Calculated minimum direct gap, density, formation energy and mean nearest-neighbour distance of crystals of space group P3m1

All the values in the table below come from calculations, not measurements: PBE+rVV10L in VASP 6.6.1 was used to work out the minimum direct gap, density, formation energy and mean nearest-neighbour distance of 9 crystals of space group P3m1.

```
crystal   minimum direct gap (eV)  density (g/cm³)  formation energy (eV/atom)  mean nearest-neighbour distance (Å)
W2TeSe3                       1.1            9.232                      −0.401                                2.578
W2SeS3                        1.4            7.944                      −0.798                                2.437
Mo2TeSe3                      1.1            7.041                      −0.554                                2.574
Pb2TeSe                       1.0            6.446                      −0.309                                3.029
YAlInN3                       1.9            6.297                      −0.803                                2.250
PtSnS4                        1.5            5.647                      −0.444                                2.492
Mo2SeS3                       1.3            5.405                      −0.888                                2.431
Zn2TeSe                       0.4            5.368                      −0.512                                2.522
SiC                           2.8            3.183                      −0.276                                1.893
```

- Of the crystals in the table, Pb2TeSe has the largest mean nearest-neighbour distance, at 3.029 Å, and SiC has the smallest, at 1.893 Å.
- There is a tendency here: the larger the minimum direct gap, the smaller the mean nearest-neighbour distance. It does not hold for every pair.
- Compared with Zn2TeSe, W2TeSe3 has the larger minimum direct gap (1.1 eV against 0.4 eV), yet its mean nearest-neighbour distance of 2.578 Å is larger than the 2.522 Å of Zn2TeSe.